### Computed values of volume per atom and density for crystals that contain caesium

VASP calculations at the PBE level were carried out for 12 crystals that contain caesium, and the resulting volume per atom and density are tabulated below.

\begin{tabular}{lrr}
\hline
crystal & volume per atom (Å³) & density (g/cm³) \\
\hline
Cs2B (P6\_3/mmc) & 57.3 & 2.67 \\
Cs4ErTe (P6/mmm) & 54.1 & 4.22 \\
CsLa5 (P4/mmm) & 52.7 & 4.34 \\
Cs2Y (P6/mmm) & 64.2 & 3.06 \\
CsAg (WC type) & 56.8 & 3.52 \\
CsGaAg2 (R-3m) & 32.4 & 5.36 \\
CsSn2 (R-3m) & 45.8 & 4.48 \\
CsLa4 (Cmmm) & 41.6 & 5.50 \\
CsPbCl3 (P4mm) & 37.7 & 3.93 \\
CsHf (CsCl type) & 36.2 & 7.14 \\
CsTlSe2 (P6\_3/mmc) & 33.9 & 6.07 \\
CsPb2Br5 (I4/mcm) & 37.2 & 5.28 \\
\hline
\end{tabular}

Of all entries, the density is highest for CsHf (7.14 g/cm³) and lowest for Cs2B (2.67 g/cm³). Where the density is higher, the volume per atom is, as a rule, smaller. This tendency is not followed by CsLa5 and CsPbCl3. Although CsLa5 has the higher density (4.34 g/cm³ against 3.93 g/cm³), its volume per atom is larger (52.7 Å³ against 37.7 Å³). CsLa5 is the denser of the two, although its volume per atom is larger. This is explained by its heavier atoms: the mean atomic mass is 137.91 u for CsLa5 against 89.29 u for CsPbCl3. Since density is the mean atomic mass divided by the volume per atom, the heavier atoms outweigh the larger volume.